The Poisson's ratio and transverse speed of sound given here for 7 elemental crystals are results of LDA calculations run in GPAW.

| crystal | Poisson's ratio | transverse speed of sound (km/s) |
|---|---|---|
| Si (R-3) | 0.2003 | 5.003 |
| Si (Ia-3) | 0.2195 | 4.923 |
| Fe (fcc) | 0.2536 | 4.623 |
| Si (Cmcm) | 0.2634 | 4.640 |
| W (bcc) | 0.2941 | 2.840 |
| Al (P6_3/mmc) | 0.3382 | 3.280 |
| Nb (Fd-3m) | 0.3823 | 2.362 |

A higher Poisson's ratio mostly goes with a lower transverse speed of sound in this table. Compared with Fe, Si (Cmcm) goes against the tendency. Its Poisson's ratio is higher (0.2634 against 0.2536), but its transverse speed of sound is higher (4.640 km/s against 4.623 km/s). For the 3 crystals that contain silicon, the mean transverse speed of sound is 4.855 km/s, against 3.276 km/s for the rest.